The table lists the formation energy and density of 13 crystals that contain silver, calculated with r2SCAN in VASP. No calculation is needed for the mean atomic mass, since the formula determines it.

```
crystal	structure	formation energy (eV/atom)	mean atomic mass (u)	density (g/cm³)
Ag2Au	C2/c	-0.07	137.57	13.1
InAgAu	half-Heusler	-0.11	139.89	10.5
NiCu2Ag	P4/mmm	0.16	73.41	9.6
Zn2Ag	P6_3/mmc	-0.03	79.54	8.8
Ag2HgGeTe3Se	Aem2	-0.15	118.84	6.4
InAgS2	R-3m	-0.53	71.70	6.0
CdAg2GeTe4	I-42m	-0.21	113.90	5.9
In3AgSb2Se2	P-4m2	-0.35	106.72	5.6
AlInAg2Te4	P222_1	-0.41	108.49	5.6
Ga2CuAgSe4	Aem2	-0.51	78.34	5.5
NbAg2AsO6	R32	-1.13	47.96	5.5
MgAg2SnTe4	Aem2	-0.38	108.64	5.4
BeAg2SiS4	P1	-0.63	47.63	4.1
```

Crystals with a higher density mostly have a higher formation energy as well. InAgS2 and MgAg2SnTe4 run counter to this tendency. The density of InAgS2 (6.0 g/cm³) exceeds that of MgAg2SnTe4 (5.4 g/cm³), whereas the formation energy of InAgS2 (-0.53 eV/atom) is lower than that of MgAg2SnTe4 (-0.38 eV/atom). Ag2Au is another exception: it has the higher density (13.1 g/cm³ against 9.6 g/cm³ for NiCu2Ag), yet its formation energy is lower (-0.07 eV/atom against 0.16 eV/atom).